For 12 single layers, the electron affinity, ionisation energy and minimum direct gap were calculated with PBE0@PBE using GPAW 26.7.0, and the results are collected in the following table. Before these calculations, the structures had been relaxed with PBE+D3(BJ).

\begin{tabular}{lrrr}
\hline
crystal & electron affinity (eV) & ionisation energy (eV) & minimum direct gap (eV) \\
\hline
Ge2AsP & 3.20 & 6.039 & 2.90 \\
GeP & 3.30 & 6.281 & 3.13 \\
AuBr & 2.68 & 6.308 & 3.63 \\
SiGeP2 & 3.27 & 6.372 & 3.19 \\
WMoS4 & 3.35 & 6.378 & 3.02 \\
PbI2 & 3.18 & 7.223 & 4.34 \\
ZrHf2S6 & 4.50 & 7.231 & 2.93 \\
YIO & 1.94 & 7.246 & 5.85 \\
SnS2 & 4.60 & 7.686 & 3.38 \\
Na2SnH6O6 & 1.40 & 7.784 & 6.41 \\
AlOF & 1.40 & 9.632 & 8.23 \\
ZrMo2O8 & 4.62 & 10.371 & 5.84 \\
\hline
\end{tabular}

Crystals with a higher ionisation energy tend to have a larger minimum direct gap as well, although the relation is not strict. A case that does not fit is that of ZrHf2S6 and AuBr. The ionisation energy is 7.231 eV for ZrHf2S6 and 6.308 eV for AuBr, and the minimum direct gap is 2.93 eV and 3.63 eV, so the crystal with the higher ionisation energy here has the smaller minimum direct gap.

The same kind of departure appears when SnS2 is compared with PbI2. At 7.686 eV, the ionisation energy of SnS2 is higher than that of PbI2, which is 7.223 eV, but the minimum direct gap of SnS2, at 3.38 eV, is smaller than the value of 4.34 eV for PbI2. Grouping the table shows a difference in ionisation energy: a mean of 8.758 eV for the 4 crystals that contain oxygen, and 6.690 eV for the rest. The ionisation energy ranges from 6.039 eV for Ge2AsP to 10.371 eV for ZrMo2O8. Little separates SnS2 and Na2SnH6O6 in ionisation energy (7.686 eV and 7.784 eV), but their minimum direct gap clearly differs, at 3.38 eV and 6.41 eV respectively.